**Values of effective hole mass and band gap for crystals that contain hafnium**

Here you'll find 11 crystals that contain hafnium. For each, the effective hole mass and band gap were calculated with GLLB-SC in GPAW 26.7.0. All geometries were relaxed with PBEsol first, and the values here were calculated on those.

| crystal | structure | hole mass (mₑ) | band gap (eV) |
|---|---|---|---|
| HfPdSn | half-Heusler | 0.49 | 0.4 |
| HfSiC2 | Cm | 1.55 | 1.8 |
| HfSiC2 | R3m | 1.22 | 2.4 |
| Hf3SnSe8 | P-4 | 1.50 | 2.4 |
| HfSnN2 | Ima2 | 0.74 | 2.6 |
| HfGe3O8 | Immm | 1.94 | 3.6 |
| HfTiO4 | Cmmm | 2.41 | 4.3 |
| Hf2TiSiO8 | Cmm2 | 2.90 | 4.3 |
| HfTiPb2O6 | R3m | 0.73 | 4.3 |
| HfSi5N8 | F-43m | 1.49 | 5.7 |
| HfO2 | I4_1/amd | 1.14 | 7.6 |

The effective hole mass ranges from 0.49 mₑ for HfPdSn up to 2.90 mₑ for Hf2TiSiO8. Knowing the effective hole mass of a crystal here doesn't tell you much about its band gap. Hf3SnSe8 and HfSi5N8 nearly match in effective hole mass (1.50 mₑ and 1.49 mₑ), while their values of band gap, 2.4 eV and 5.7 eV, are clearly apart.